# Band gap and effective hole mass for a set of crystals that contain carbon

The table below lists the calculated band gap and effective hole mass of 7 crystals that contain carbon, obtained with RPBE in GPAW 26.7.0. Before these calculations, all structures were relaxed with a different method, PBE. Band gaps calculated with RPBE are usually smaller than measured ones.

```
crystal,structure,band gap (eV),hole mass (mₑ)
ZrSi5C6,P3m1,0.946,0.852
SiSnC2,P6_3mc,1.586,0.477
Ti3CO8,P3m1,2.730,1.814
ZrSiC2,P6_3mc,0.715,0.235
Si5GeSnC5,R3,1.625,0.581
SiCO4,C222_1,6.637,1.952
TiSiC2,P6_3mc,1.038,0.690
```

If the rows are compared pairwise, the one with the larger band gap usually also has the larger effective hole mass. Against the tendency, SiSnC2 combines a larger band gap than ZrSi5C6 (1.586 eV against 0.946 eV) with an effective hole mass that is smaller (0.477 mₑ against 0.852 mₑ). Of all entries, SiCO4 shows the largest band gap (6.637 eV), while ZrSiC2 shows the smallest (0.715 eV).